# The minimum direct gap and effective electron mass of crystals that contain mercury

The minimum direct gap and effective electron mass of 10 crystals that contain mercury were computed with mBJ. VASP 6.6.1 was used for all runs, and the table shows the results. These calculations start from structures relaxed with a different method, r2SCAN.

| crystal | structure | minimum direct gap (eV) | electron mass (mₑ) |
|---|---|---|---|
| CaHgC2O6 | R-3 | 4.754 | 1.10 |
| Ba2HgB2O6 | R-3m | 3.353 | 0.52 |
| Na2HgSe2 | I4/mmm | 2.494 | 0.43 |
| CaHgSO | P6_3mc | 2.062 | 0.34 |
| Zn2HgS3 | R3m | 1.919 | 0.25 |
| AgHgSbS3 | Cc | 1.832 | 0.76 |
| Zn3CdHgSe5 | Imm2 | 1.722 | 0.17 |
| HgPbS2 | P3m1 | 1.669 | 0.30 |
| Cd2Hg2TeSeS2 | Amm2 | 0.601 | 0.12 |
| Hg3SeS2 | R3 | 0.444 | 0.06 |

The largest effective electron mass belongs to CaHgC2O6, at 1.10 mₑ. The smallest belongs to Hg3SeS2, at 0.06 mₑ. Crystals with a larger effective electron mass mostly have a larger minimum direct gap as well. An exception to the trend: AgHgSbS3 has a larger effective electron mass than Na2HgSe2 (0.76 mₑ against 0.43 mₑ), but a smaller minimum direct gap (1.832 eV against 2.494 eV).